# Crystals that contain nitrogen: volume per atom, longitudinal speed of sound, bulk modulus and shear modulus

Using SevenNet-0+D3(BJ) in SevenNet 0.13.0, the volume per atom, longitudinal speed of sound, bulk modulus and shear modulus were calculated for 9 crystals that contain nitrogen, and these values make up the table below.

| crystal | structure | volume per atom (Å³) | longitudinal speed of sound (km/s) | bulk modulus (GPa) | shear modulus (GPa) |
|---|---|---|---|---|---|
| Si5SnN8 | F-43m | 9.25 | 10.259 | 307.31 | 145 |
| Al2Ga3InN6 | P31m | 11.69 | 7.446 | 183.26 | 90 |
| AlGaInN3 | Cc | 12.31 | 7.088 | 175.76 | 83 |
| Cd4Si3GeN8 | P1 | 12.26 | 6.709 | 175.61 | 74 |
| Y4AlGaIn4N10 | P2/m | 12.60 | 5.964 | 163.08 | 63 |
| InN | wurtzite | 15.72 | 5.174 | 119.36 | 47 |
| SiSnN2O | Cc | 15.12 | 5.452 | 66.58 | 44 |
| ZrSiN2O | Cc | 15.65 | 7.001 | 115.99 | 40 |
| Sn3N4 | P6_3/m | 17.03 | 5.066 | 109.99 | 28 |

The shear modulus and the volume per atom appear to be inversely linked, since a higher shear modulus generally comes with a smaller volume per atom in this set. AlGaInN3 does not follow this trend, however: its shear modulus is higher than that of Cd4Si3GeN8 (83 GPa against 74 GPa), yet its volume per atom, 12.31 Å³, is larger than the 12.26 Å³ of Cd4Si3GeN8. At 17.03 Å³, the volume per atom of Sn3N4 is the largest in the table, whereas Si5SnN8 has the smallest volume per atom, with 9.25 Å³.